**Results for crystals that contain zirconium: formation energy, minimum direct gap and volume per atom**

Scope: 12 crystals that contain zirconium. Quantities: formation energy, minimum direct gap and volume per atom. All were calculated with LDA in VASP.

| crystal | structure | formation energy (eV/atom) | minimum direct gap (eV) | volume per atom (Å³) |
|---|---|---|---|---|
| ZrZnCu2S4 | I-42m | -0.880 | 1.069 | 18.9 |
| BaCaZr2O6 | P4/mmm | -3.604 | 3.431 | 13.9 |
| SrCaZr2O6 | P4/mmm | -3.583 | 3.357 | 13.6 |
| SrZr2PbO6 | Cmmm | -3.261 | 3.064 | 13.6 |
| Zr3HfO8 | Pmm2 | -3.904 | 4.157 | 10.7 |
| ZrHfSi2O8 | I-4m2 | -3.607 | 5.258 | 10.6 |
| Zr2HfO6 | Immm | -3.897 | 3.593 | 10.5 |
| ZrGe5N8 | R-3m | -0.458 | 0.977 | 10.4 |
| ZrTiO4 | P-4m2 | -3.565 | 2.400 | 10.1 |
| ZrTiO4 | Pmmn | -3.570 | 2.207 | 10.1 |
| ZrGeO4 | R-3m | -2.604 | 2.000 | 9.8 |
| ZrSiO4 | R-3m | -2.901 | 1.450 | 9.2 |

In most cases, a higher formation energy goes with a smaller minimum direct gap. An exception: SrZr2PbO6 has a higher formation energy than ZrTiO4 (Pmmn) (-3.261 eV/atom, -3.570 eV/atom), but a larger minimum direct gap (3.064 eV, 2.207 eV). The minimum direct gap of ZrHfSi2O8 is the largest in the set (5.258 eV). The minimum direct gap of ZrGe5N8 is the smallest (0.977 eV).

Expect slightly small volumes from LDA, and so slightly high densities.